### Poisson's ratio and minimum optical phonon frequency of crystals that contain selenium

The table lists 16 crystals that contain selenium with their Poisson's ratio and minimum optical phonon frequency. We calculate all values with PET-MAD-S 1.6 in UPET.

```
crystal             structure  Poisson's ratio  min. optical phonon at Γ (cm⁻¹)
Pb6TeSe2S3               C2/m            0.251                               31
ZnHgSe2                  P3m1            0.337                               33
NaLaTeSe                  R3m            0.238                               92
Cd6Te3Se2S               C2/m            0.300                               32
Pb2SeS                   P2/m            0.293                               19
Zn7Se3S4                  R3m            0.296                               33
PtPb3TeSe3             P4/mmm            0.287                              -97
MgHgTeSe                  R3m            0.344                               38
NaMoSe3      cubic perovskite            0.466                             -140
BeCd2SeS2                Imm2            0.327                               57
Zn2Pb3Te4Se              C2/m            0.253                              -50
MgCuSe2                 P-6m2            0.388                               60
Zn5TeSe2S2              I-4m2            0.290                               53
MgCdHgSe3                P3m1            0.354                               25
Ge6TeSe5                 C2/m            0.193                              -96
Cd5PbTeSe5                 Cm            0.399                               16
```

The Poisson's ratio neither rises nor falls in any clear way with the minimum optical phonon frequency here. A negative entry here does not describe a real negative frequency. It represents an imaginary frequency. When one appears, the structure is not stable in this form. Keep in mind that calculations of this kind cannot tell us whether every crystal here can be made. Some are only known on paper.